Calculated electron affinity and surface energy of films with (001) faces

For this exercise we take 20 films with (001) faces and tabulate their electron affinity and surface energy, values that were calculated with PBEsol using VASP 6.6.1.

```
crystal         crystal structure    film  electron affinity (eV)  surface energy (J/m²)
SrHfO3(001)                  Pnma  11.5 Å                     2.0                   1.37
AlGaO3(001)                  C2/m  11.1 Å                     4.8                   1.31
SiGeO4(001)                    C2  19.0 Å                     5.1                   1.27
MgSiO3(001)                  C2/c   9.8 Å                     3.2                   1.14
ScGaN2(001)                 Fd-3m   4.4 Å                     2.7                   1.02
Ca3In2As4(001)               Pnnm   8.7 Å                     3.7                   0.84
YAsO4(001)                 I4_1/a  11.1 Å                     3.7                   0.84
Li4NF(001)                 I4_1/a   9.8 Å                     1.5                   0.79
Mg6SiSn2(001)                Immm  21.0 Å                     3.9                   0.71
NbGaO4(001)                  C2/m  12.6 Å                     3.6                   0.68
AlAs(001)                    Pa-3  13.9 Å                     4.3                   0.63
Cu2S(001)                P4_32_12  10.4 Å                     3.6                   0.61
InS(001)                     Pnnm   7.9 Å                     4.3                   0.37
SnPb2S3(001)                 Immm  12.4 Å                     3.4                   0.36
Li2PtF6(001)             P4_2/mnm   9.2 Å                     4.5                   0.32
LiAgF4(001)                P2_1/c   4.0 Å                     6.6                   0.22
ZnBi(001)                    Pbca   8.3 Å                     4.0                   0.22
AgCl(001)               rock salt  21.8 Å                     4.5                   0.20
BaI2(001)                    Pnma  21.1 Å                     2.4                   0.18
K2MgH2F2(001)              I4/mmm  13.3 Å                     0.7                   0.14
```

The electron affinity is largest for LiAgF4(001), at 6.6 eV, and smallest for K2MgH2F2(001), at 0.7 eV. Sorting the crystals by electron affinity leaves the surface energy scattered, so within this table the two are not clearly related.